**Overview of the density of states near the Fermi level and work function of films with (11-20) faces**

Using SIESTA with AM05, I obtained the density of states near the Fermi level and work function of 13 films with (11-20) faces, listed in the table below. All calculations used structures that had previously been relaxed with PBE.

```
crystal          crystal structure                     film  DOS within 0.2 eV of the Fermi level (states/eV per atom)  work function (eV)
MgZr3Hf2(11-20)                  –  10 Å, Mg at the surface                                                      1.090               2.696
Zr3Hf2Ga(11-20)                  –  10 Å, Ga at the surface                                                      1.264               3.273
Cu3AgPt(11-20)                 R3m                    4.1 Å                                                      0.634               4.349
Zr4CN3(11-20)                 R-3m                    8.2 Å                                                      0.384               2.377
CoRh(11-20)                   R-3m                    4.0 Å                                                      1.800               3.933
NbSiC2(11-20)                  R3m                    9.6 Å                                                      0.331               3.751
MoN(11-20)                P6_3/mmc                    7.2 Å                                                      0.601               3.934
NbMoN2(11-20)                P-6m2                    5.9 Å                                                      0.502               3.698
Ba2ScAsC(11-20)              P-6m2                    4.2 Å                                                      0.701               0.813
LiZr3Hf2(11-20)                  –  10 Å, Li at the surface                                                      1.122               2.593
NbVCN(11-20)                  P3m1                    8.7 Å                                                      0.695               3.396
Nb4CS2N(11-20)               P-3m1                    8.3 Å                                                      0.554               3.778
Al4CoAg(11-20)                R-3m                    6.2 Å                                                      0.605               4.218
```

For these crystals, knowing the work function says little about the density of states near the Fermi level. Cu3AgPt(11-20) has the largest work function in the table, at 4.349 eV, while the smallest work function, 0.813 eV, belongs to Ba2ScAsC(11-20). Although their work functions are almost equal, at 3.933 eV for CoRh(11-20) and 3.934 eV for MoN(11-20), the density of states near the Fermi level differs clearly: 1.800 states/eV per atom against 0.601 states/eV per atom.